The table below covers 13 point defects in crystals that contain arsenic. Its columns give the substitution energy, density of states near the Fermi level and distance to the site's neighbours. None of these values was measured. They come from PBE calculations in the unnamed plane-wave code.

```
crystal     crystal structure                      defect  substitution energy (eV)  DOS within 0.4 eV of the Fermi level (states/eV per atom)  mean distance to neighbours (Å)
CuAsS                    Pnma  Li-doped, cell of 24 atoms                    -1.496                                                      0.092                            2.446
CaCoAgAs2               I-4m2  Pd-doped, cell of 30 atoms                    -1.283                                                      0.629                            2.732
SrCu4As2                 R-3m   S-doped, cell of 28 atoms                    -0.179                                                      0.234                            2.435
TaNb3AsP3                  Cm   O-doped, cell of 24 atoms                    -0.023                                                      0.267                            2.446
BaZnCuAs2               I-4m2  Sr-doped, cell of 25 atoms                     0.240                                                      0.395                            3.704
KMn2As2                I4/mmm  Cu-doped, cell of 25 atoms                     0.390                                                      0.564                            2.454
SrPd2As2               P4/mmm  Zn-doped, cell of 30 atoms                     0.411                                                      0.363                            2.617
Al2In6AsN7                 Cm  Ge-doped, cell of 32 atoms                     0.441                                                      0.109                            1.944
BaSrPd4As4               C2/m  Zn-doped, cell of 30 atoms                     0.452                                                      0.492                            2.657
GaInSbAs                  R3m  Sn-doped, cell of 28 atoms                     0.659                                                      0.173                            2.737
Nb2AsP                   Imm2  Si-doped, cell of 36 atoms                     0.761                                                      0.329                            2.599
Ga6SbAs3PN                 Cm  Si-doped, cell of 48 atoms                     1.051                                                      0.102                            2.378
LiZnFe2As2               P4mm  In-doped, cell of 24 atoms                     1.670                                                      0.631                            2.771
```

In most cases a larger distance to the site's neighbours goes with a higher density of states near the Fermi level. Compare Sn-doped GaInSbAs with Cu-doped KMn2As2. The distance to the site's neighbours is 2.737 Å for Sn-doped GaInSbAs and 2.454 Å for Cu-doped KMn2As2. By the tendency, you would expect the opposite of what we find: the density of states near the Fermi level of Sn-doped GaInSbAs is lower, 0.173 states/eV per atom against 0.564 states/eV per atom. The defect energies are for neutral defects, with atoms exchanged with the pure elements.